## Calculated bulk modulus and shear modulus of crystals of space group P4_2/mnm

Every value in the table below is a calculated one: UPET 0.3.1 was used with PET-OMAD-S to obtain the bulk modulus and shear modulus of 10 crystals of space group P4_2/mnm.

```
crystal  bulk modulus (GPa)  shear modulus (GPa)
AlAs                   61.9                 16.9
CdO                    91.5                 15.4
GaN                   169.2                 83.3
MgO                   108.1                 33.9
InP                    59.6                 21.0
In3Os                 106.3                 58.5
SiO2                  281.2                203.4
AlN                   182.9                 92.0
BeO                   198.6                115.5
GaP                    73.5                 34.8
```

Of all the crystals in the table, SiO2 has the highest bulk modulus, at 281.2 GPa, and InP the lowest bulk modulus, at 59.6 GPa. The bulk modulus follows the shear modulus fairly well here. In most pairs of crystals, the one with the higher shear modulus also has the higher bulk modulus. Not every pair follows this pattern. Compare InP and CdO: InP has the higher shear modulus, 21.0 GPa to 15.4 GPa, and still its bulk modulus, 59.6 GPa, is lower than the 91.5 GPa of CdO.